### Change in volume per atom, distance to the site's neighbours and maximum gap near the Fermi level of point defects in crystals that contain yttrium

We look at the change in volume per atom, distance to the site's neighbours and maximum gap near the Fermi level of 9 point defects in crystals that contain yttrium. The numbers are calculated, not measured. The method is r2SCAN, and the program is VASP 6.6.1.

```json
[
  {"crystal": "YPtSb", "crystal structure": "half-Heusler", "defect": "12.5% Ge", "change in volume (%)": -0.9, "mean distance to neighbours (Å)": 2.804, "max. gap near the Fermi level (eV)": 0.455},
  {"crystal": "Y2CdP2Br2", "crystal structure": "R3m", "defect": "25% Se", "change in volume (%)": -2.5, "mean distance to neighbours (Å)": 2.856, "max. gap near the Fermi level (eV)": 0.618},
  {"crystal": "Y3Sc4N7", "crystal structure": "C2/m", "defect": "12.5% Ca", "change in volume (%)": 1.9, "mean distance to neighbours (Å)": 2.441, "max. gap near the Fermi level (eV)": 0.641},
  {"crystal": "YScAlInN4", "crystal structure": "Cm", "defect": "C-doped, cell of 32 atoms", "change in volume (%)": 1.4, "mean distance to neighbours (Å)": 2.342, "max. gap near the Fermi level (eV)": 0.776},
  {"crystal": "Y2Sc5InN8", "crystal structure": "C222", "defect": "Mg-doped, cell of 32 atoms", "change in volume (%)": -0.2, "mean distance to neighbours (Å)": 2.346, "max. gap near the Fermi level (eV)": 1.048},
  {"crystal": "Y2PF3", "crystal structure": "Cmmm", "defect": "C-doped, cell of 24 atoms", "change in volume (%)": -3.9, "mean distance to neighbours (Å)": 2.547, "max. gap near the Fermi level (eV)": 1.101},
  {"crystal": "BaYAgTe3", "crystal structure": "Cmcm", "defect": "Cs-doped, cell of 36 atoms", "change in volume (%)": 1.1, "mean distance to neighbours (Å)": 3.783, "max. gap near the Fermi level (eV)": 1.135},
  {"crystal": "YScInN3", "crystal structure": "C2/m", "defect": "25% Cd", "change in volume (%)": 0.6, "mean distance to neighbours (Å)": 2.485, "max. gap near the Fermi level (eV)": 1.660},
  {"crystal": "NaYS2", "crystal structure": "R-3m", "defect": "Sr-doped, cell of 28 atoms", "change in volume (%)": 0.9, "mean distance to neighbours (Å)": 2.927, "max. gap near the Fermi level (eV)": 2.595}
]
```

The distance to the site's neighbours does not follow the change in volume per atom in any clear way. Neither rises nor falls with the other.